# Crystals that contain nitrogen: calculated formation energy and effective electron mass

For 9 crystals that contain nitrogen we collect here the formation energy and effective electron mass, obtained from calculations with AM05 in SIESTA.

```
crystal      structure  formation energy (eV/atom)  electron mass (mₑ)
Mg4PNCl2         I-4m2                      -1.018                 0.2
Li2CN2          I4/mmm                      -0.671                 0.9
Sc2AlInN4           Cm                      -1.332                 0.5
Sc2AlGaN4          P-1                      -1.433                 0.4
AlBN2             P3m1                      -1.148                 0.5
HfSiGe3SnN8         Pm                      -0.423                 0.3
ScInN2            P3m1                      -0.964                 0.2
Al2In3BN6           Cm                      -0.487                 0.2
Rb2S3N2O3           Pm                      -0.607                 1.2
```

In this set, no crystal exceeds HfSiGe3SnN8 in formation energy (-0.423 eV/atom), and none falls below Sc2AlGaN4 (-1.433 eV/atom). No clear connection between the formation energy and the effective electron mass emerges from these data. If we separate out the 3 crystals that contain scandium, their mean formation energy comes to -1.243 eV/atom, while the rest average -0.726 eV/atom.